The values of density of states near the Fermi level, work function and maximum atomic spin moment in this table are calculated, not measured. They come from WC runs in GPAW for 9 films with (001) faces. PBEsol was used for the preceding structure relaxation.

\begin{tabular}{lrrrrr}
\hline
crystal & crystal structure & film & DOS within 0.2 eV of the Fermi level (states/eV per atom) & work function (eV) & max. spin moment of an atom (μB) \\
\hline
V4GaS8(001) & F-43m & 9.6 Å & 0.536 & 5.256 & 0.9 \\
TiAu2(001) & – & 13 Å, Au at the surface & 1.053 & 5.252 & 0.3 \\
Cr5Ni2(001) & – & 10 Å, Ni at the surface & 1.203 & 4.953 & 0.4 \\
FeB(001) & Pnma & 7.9 Å & 0.676 & 4.826 & 1.8 \\
AlCo2Cu(001) & – & 8 Å, Al at the surface & 1.026 & 4.800 & 1.4 \\
Ti3Au4Hg2(001) & – & 13 Å, Hg at the surface & 0.687 & 4.562 & 0.4 \\
MnSi(001) & P2\_13 & 6.7 Å & 0.594 & 4.374 & 2.6 \\
Co3AgPd(001) & – & 8 Å, Ag at the surface & 1.096 & 4.276 & 1.8 \\
Co(001) & fcc & 5.2 Å & 1.452 & 3.877 & 1.8 \\
\hline
\end{tabular}

The largest maximum atomic spin moment here is 2.6 μB, for MnSi(001). The smallest is 0.3 μB, for TiAu2(001). Crystals with a larger work function mostly have a smaller maximum atomic spin moment. The tendency has exceptions. FeB(001) and Ti3Au4Hg2(001) do not fit the tendency. The work function is 4.826 eV for FeB(001) and 4.562 eV for Ti3Au4Hg2(001). The maximum atomic spin moment is 1.8 μB for FeB(001) and 0.4 μB for Ti3Au4Hg2(001), so the maximum atomic spin moment of FeB(001) is larger. Likewise, MnSi(001) has a larger work function than Co(001), at 4.374 eV compared with 3.877 eV. Its maximum atomic spin moment of 2.6 μB is nevertheless larger than the 1.8 μB of Co(001).